### Calculated density and lattice parameter a of crystals with the rock-salt structure

The table lists the density and lattice parameter a of 8 crystals with the rock-salt structure, calculated with revPBE in GPAW 26.7.0.

| crystal | density (g/cm³) | a (Å) |
|---|---|---|
| PtH | 17.4 | 4.213 |
| TaC | 14.1 | 4.493 |
| NbN | 8.2 | 4.425 |
| PbSe | 7.7 | 6.264 |
| CdO | 7.7 | 4.800 |
| PbTe | 7.7 | 6.615 |
| NbAs | 7.5 | 5.292 |
| NbP | 6.3 | 5.087 |

The highest density belongs to PtH (17.4 g/cm³), the lowest density to NbP (6.3 g/cm³). A higher density generally goes with a smaller lattice parameter a. An exception: PbTe, with a higher density than NbP (7.7 g/cm³ against 6.3 g/cm³), has a lattice parameter a of 6.615 Å, which is larger than the 5.087 Å of NbP. Along NbN 8.2 g/cm³, NbP 6.3 g/cm³, NbAs 7.5 g/cm³, one element is replaced by the next in its group, and the density rises at some steps and falls at others.